In this example, 6 crystals of space group P6_222 are compared. Their band gap, volume per atom and lattice parameter c were calculated with r2SCAN+rVV10, using the unnamed code. No calculation is needed for the mean atomic mass, since it follows from the formula of each crystal.

| crystal | band gap (eV) | mean atomic mass (u) | volume per atom (Å³) | c (Å) |
|---|---|---|---|---|
| NbSi2 | 0.00 | 49.7 | 14.5 | 6.57 |
| GeSe2 | 0.47 | 76.9 | 34.1 | 7.50 |
| GeS2 | 1.34 | 45.6 | 28.8 | 7.14 |
| ZnS | 2.18 | 48.7 | 17.5 | 8.66 |
| GeO2 | 4.03 | 34.9 | 16.2 | 5.89 |
| SiO2 | 6.20 | 20.0 | 13.6 | 5.53 |

The band gap ranges from 0.00 eV for NbSi2 to 6.20 eV for SiO2. As a rule, crystals with a higher mean atomic mass are seen to have a smaller band gap, although there are exceptions. Not all crystals follow the trend, as GeSe2 and NbSi2 show. The mean atomic mass is higher for GeSe2 (76.9 u versus 49.7 u), but the band gap of GeSe2, 0.47 eV, is larger than that of NbSi2, 0.00 eV. The series GeO2 4.03 eV, GeS2 1.34 eV, GeSe2 0.47 eV shows what happens when one element is moved down its group of the periodic table: the band gap decreases at every step.